Using PBEsol in VASP 6.6.1, the band gap and mean nearest-neighbour distance were calculated for 6 crystals that contain selenium, and the results are tabulated below. The mean atomic mass is fixed by the formula and does not depend on the calculations.

```json
[
  {"crystal": "NbSeF2 (P4/mmm)", "mean atomic mass (u)": 52, "band gap (eV)": 0.00, "mean nearest-neighbour distance (Å)": 2.1358},
  {"crystal": "Ga4SnSe7 (Pc)", "mean atomic mass (u)": 79, "band gap (eV)": 1.65, "mean nearest-neighbour distance (Å)": 2.4285},
  {"crystal": "Cd3Pb9Te6Se4S2 (C2/m)", "mean atomic mass (u)": 139, "band gap (eV)": 0.42, "mean nearest-neighbour distance (Å)": 2.9926},
  {"crystal": "CsLiNb2Se6 (R32)", "mean atomic mass (u)": 80, "band gap (eV)": 0.00, "mean nearest-neighbour distance (Å)": 2.6220},
  {"crystal": "Al2HgSe2 (R-3m)", "mean atomic mass (u)": 82, "band gap (eV)": 1.10, "mean nearest-neighbour distance (Å)": 2.7012},
  {"crystal": "Mg5HgTeSe5 (P3m1)", "mean atomic mass (u)": 70, "band gap (eV)": 0.54, "mean nearest-neighbour distance (Å)": 2.5980}
]
```

On the whole, the mean atomic mass rises with the mean nearest-neighbour distance. For Mg5HgTeSe5 and Ga4SnSe7 the order is different: Mg5HgTeSe5 has the larger mean nearest-neighbour distance (2.5980 Å versus 2.4285 Å), while its mean atomic mass (70 u) is lower than that of Ga4SnSe7 (79 u).

Band gaps calculated with PBEsol are usually smaller than measured ones.